The table lists the densities of states near the Fermi level of 10 crystals of four elements, calculated with rVV10 in Quantum ESPRESSO. Before these calculations, the structures had been relaxed using PBE. The mean atomic mass is given by the composition alone and requires no calculation of the crystal.

```json
[
  {"crystal": "TiVW2Si4 (Pmm2)", "DOS within 0.2 eV of the Fermi level (states/eV per atom)": 0.6, "mean atomic mass (u)": 72.4},
  {"crystal": "CoNiSiGe (P2_1)", "DOS within 0.2 eV of the Fermi level (states/eV per atom)": 0.5, "mean atomic mass (u)": 54.6},
  {"crystal": "TiNbW2Si4 (Pmm2)", "DOS within 0.2 eV of the Fermi level (states/eV per atom)": 0.5, "mean atomic mass (u)": 77.6},
  {"crystal": "ZrTiW2Si4 (Pmm2)", "DOS within 0.2 eV of the Fermi level (states/eV per atom)": 0.5, "mean atomic mass (u)": 77.4},
  {"crystal": "TiTaW2Si4 (Pmm2)", "DOS within 0.2 eV of the Fermi level (states/eV per atom)": 0.4, "mean atomic mass (u)": 88.6},
  {"crystal": "Cd3Pb3B2C2 (P-6m2)", "DOS within 0.2 eV of the Fermi level (states/eV per atom)": 0.4, "mean atomic mass (u)": 100.4},
  {"crystal": "GaBSbP (Pmm2)", "DOS within 0.2 eV of the Fermi level (states/eV per atom)": 0.4, "mean atomic mass (u)": 58.3},
  {"crystal": "KYNb2O6 (P4/mmm)", "DOS within 0.2 eV of the Fermi level (states/eV per atom)": 0.3, "mean atomic mass (u)": 41.0},
  {"crystal": "Sr2ZnPdSi6 (Cm)", "DOS within 0.2 eV of the Fermi level (states/eV per atom)": 0.2, "mean atomic mass (u)": 51.6},
  {"crystal": "YPbPS (P4/mmm)", "DOS within 0.2 eV of the Fermi level (states/eV per atom)": 0.1, "mean atomic mass (u)": 89.8}
]
```

The density of states near the Fermi level is highest for TiVW2Si4, with 0.6 states/eV per atom, and lowest for YPbPS, with 0.1 states/eV per atom. Across the table, the density of states near the Fermi level and the mean atomic mass vary without a recognizable connection. The 4 crystals that contain titanium have a mean density of states near the Fermi level of 0.5 states/eV per atom. For the others, the mean is 0.3 states/eV per atom. Along the series TiVW2Si4 0.6 states/eV per atom, TiNbW2Si4 0.5 states/eV per atom, TiTaW2Si4 0.4 states/eV per atom, in which a single element descends one group, each step gives a lower value of the density of states near the Fermi level.